## Static permittivity, volume per atom and refractive index computed for a set of crystals of space group Amm2

This table collects calculated static permittivity, volume per atom and refractive index for 6 crystals of space group Amm2, obtained with PBEsol in VASP 6.6.1.

| crystal | static relative permittivity | volume per atom (Å³) | long-wavelength refractive index |
|---|---|---|---|
| AlGa2BN4 | 18 | 9.68 | 2.348 |
| BaTi2PbO6 | 109 | 12.57 | 2.566 |
| ScTaPb2O6 | 52 | 13.63 | 2.500 |
| Y3BiSe2O4 | 36 | 17.37 | 2.725 |
| Al4AsP3 | 11 | 21.05 | 2.936 |
| AlGa2InP4 | 13 | 21.45 | 3.195 |

In general, the volume per atom is larger where the refractive index is higher. Compared with ScTaPb2O6, BaTi2PbO6 goes against the tendency. Its refractive index is higher (2.566 against 2.500), but its volume per atom is smaller (12.57 Å³ against 13.63 Å³).